This record gives calculated distance to the site's neighbours, maximum gap near the Fermi level and change in volume per atom for 12 tellurium-doped crystals. The calculations were run in the unnamed plane-wave code with PBEsol.

| crystal | crystal structure | defect | mean distance to neighbours (Å) | max. gap near the Fermi level (eV) | change in volume (%) |
|---|---|---|---|---|---|
| Cd2H2BrClO2 | P3m1 | Te-doped, cell of 32 atoms | 2.8639 | 0.34 | 1.8 |
| YAlAsP | Pmm2 | Te-doped, cell of 32 atoms | 2.8658 | 0.46 | 1.6 |
| InP | zinc blende | Te-doped, cell of 32 atoms | 2.7145 | 0.53 | 1.7 |
| Sc2S3 | Fddd | Te-doped, cell of 40 atoms | 2.8215 | 0.58 | 1.7 |
| WO3 | P6/mmm | Te-doped, cell of 24 atoms | 1.9150 | 0.67 | −0.6 |
| Al3GaSb2AsP | Pm | Te-doped, cell of 32 atoms | 2.7337 | 0.73 | 0.5 |
| AlGa2As3 | Imm2 | Te-doped, +0.75% biaxial strain in the (001) plane, cell of 30 atoms | 2.6932 | 0.79 | 1.5 |
| In2O3 | R-3c | Te-doped, cell of 40 atoms | 2.1923 | 0.90 | 1.7 |
| Al2AsP | Cm | Te-doped, cell of 72 atoms | 2.6764 | 1.29 | 0.4 |
| Al2GaAs2P | Cm | Te-doped, cell of 36 atoms | 2.6751 | 1.32 | 1.9 |
| AlN | zinc blende | Te-doped, cell of 54 atoms | 2.1902 | 1.57 | 2.4 |
| SiO2 | I-42d | Te-doped, cell of 24 atoms | 1.9684 | 4.00 | 1.2 |

As a rule, where the maximum gap near the Fermi level was larger, the distance to the site's neighbours was smaller. Against the tendency, Te-doped Al2AsP shows a larger maximum gap near the Fermi level than Te-doped WO3 (1.29 eV vs. 0.67 eV), while its distance to the site's neighbours is larger (2.6764 Å vs. 1.9150 Å). The maximum gap near the Fermi level was largest for Te-doped SiO2 (4.00 eV) and smallest for Te-doped Cd2H2BrClO2 (0.34 eV).